**Results for point defects in crystals that contain ruthenium: change in volume per atom and distance to the site's neighbours**

Each of the 13 point defects in crystals that contain ruthenium in the table was calculated with PET-OMat-S in UPET 0.3.1, and the columns give the resulting change in volume per atom and distance to the site's neighbours.

| crystal | crystal structure | defect | change in volume (%) | mean distance to neighbours (Å) |
|---|---|---|---|---|
| NiRuSi4 | P4/mmm | Mn-doped, cell of 24 atoms | -1.6 | 2.36 |
| BaRu2O6 | P-31m | Mn-doped, cell of 27 atoms | -1.0 | 1.93 |
| LaRuSi | P4/nmm | Fe-doped, cell of 24 atoms | -0.8 | 2.37 |
| IrRu4 | P-3m1 | 4.17% Mn | -0.6 | 2.67 |
| Al2Ru | Fddd | Zn-doped, cell of 24 atoms | -0.1 | 2.66 |
| Al4CoNiRu2 | Cmmm | 12.5% Ir | 0.0 | 2.73 |
| Al4NiIr2Ru | R-3m | 6.25% Fe | 0.0 | 2.60 |
| ScRu | CsCl type | 6.25% Zr | 0.3 | 2.77 |
| NiRuSi2 | P2_1 | 25% Ir | 0.5 | 2.67 |
| Ru5Si4Ge | R-3m | 25% Al | 0.7 | 2.58 |
| TiAlRu2 | Heusler | Hf-doped, cell of 32 atoms | 1.1 | 2.69 |
| VRu | CsCl type | Nb-doped, cell of 32 atoms | 1.3 | 2.75 |
| RuSbAs | Pmn2_1 | Pb-doped, −1% biaxial strain in the (010) plane, cell of 24 atoms | 1.4 | 2.73 |

The change in volume per atom ranges from -1.6 % for Mn-doped NiRuSi4 to 1.4 % for Pb-doped RuSbAs. The change in volume per atom generally follows the distance to the site's neighbours: a larger distance to the site's neighbours mostly comes with a larger change in volume per atom.

IrRu4 with 4.17% Mn has a larger distance to the site's neighbours than Ru5Si4Ge with 25% Al (2.67 Å against 2.58 Å), yet its change in volume per atom is smaller: -0.6 % against 0.7 %. The tendency also fails for ScRu with 6.25% Zr relative to Hf-doped TiAlRu2: despite a larger distance to the site's neighbours (2.77 Å against 2.69 Å), ScRu with 6.25% Zr shows a smaller change in volume per atom, namely 0.3 % against 1.1 %. Almost the same distance to the site's neighbours (2.73 Å for Al4CoNiRu2 with 12.5% Ir, 2.75 Å for Nb-doped VRu) goes with a clearly different change in volume per atom (0.0 % against 1.3 %).